Calculations with SevenNet-l3i5+D3(BJ) in SevenNet give the elastic constant C13, Debye temperature and bulk modulus shown here. The set holds 21 crystals that contain oxygen. Mean atomic mass needs no calculation. The formula alone gives it.

| crystal | structure | C13 (GPa) | elastic Debye temperature (K) | mean atomic mass (u) | bulk modulus (GPa) |
|---|---|---|---|---|---|
| Zr2GeO6 | P-3m1 | 211 | 501 | 39.0 | 239.09 |
| YAl3O6 | R3 | 99 | 728 | 26.6 | 189.24 |
| GaInCu2O4 | P-3m1 | 112 | 384 | 47.0 | 148.17 |
| KNaTa2O6 | P4/mmm | 72 | 565 | 52.0 | 194.05 |
| ScInO3 | R3c | 117 | 495 | 41.6 | 166.74 |
| ScGa2InO6 | P-3m1 | 129 | 536 | 39.5 | 178.30 |
| Sr3TaAl3Si2O14 | P321 | 76 | 479 | 35.0 | 103.50 |
| ZrO2 | P4_2/nmc | 62 | 478 | 41.1 | 171.38 |
| LiTaO3 | R3c | 86 | 473 | 47.2 | 128.08 |
| AlInCdO4 | R3m | 122 | 347 | 45.5 | 157.19 |
| Li8GeO6 | R-3 | 51 | 767 | 14.9 | 102.73 |
| ZrGeO4 | I4_1/amd | 139 | 570 | 38.0 | 199.54 |
| NbInGe2O8 | I-4m2 | 136 | 513 | 40.1 | 191.15 |
| LiCd5O3F5 | R3m | 52 | 253 | 50.9 | 69.53 |
| Sr3TaGa3Si2O14 | P321 | 74 | 421 | 40.6 | 100.12 |
| BaZrO3 | I4/mcm | 88 | 449 | 55.3 | 147.43 |
| ZnGaTlO4 | R3m | 118 | 340 | 57.6 | 147.56 |
| AlGaIn2O6 | P-6m2 | 123 | 525 | 42.2 | 177.50 |
| KLiTaNbO6 | R3 | 22 | 355 | 41.6 | 72.99 |
| Mg4ZnO5 | R-3m | 81 | 737 | 24.3 | 153.74 |
| HfZn2PbO6 | R3 | 107 | 377 | 61.2 | 153.33 |

- At the top of the range is Zr2GeO6, with the highest elastic constant C13: 211 GPa. At the bottom is KLiTaNbO6, with 22 GPa.
- In most cases, the bulk modulus is higher when the elastic constant C13 is higher. This is a tendency, not a law.
- ZnGaTlO4 goes against this. Its elastic constant C13 is higher than that of KNaTa2O6, 118 GPa against 72 GPa. Yet its bulk modulus is lower: 147.56 GPa against 194.05 GPa.
- Of the crystals listed, 4 contain lithium. On average their elastic constant C13 is 53 GPa, against 110 GPa for the rest.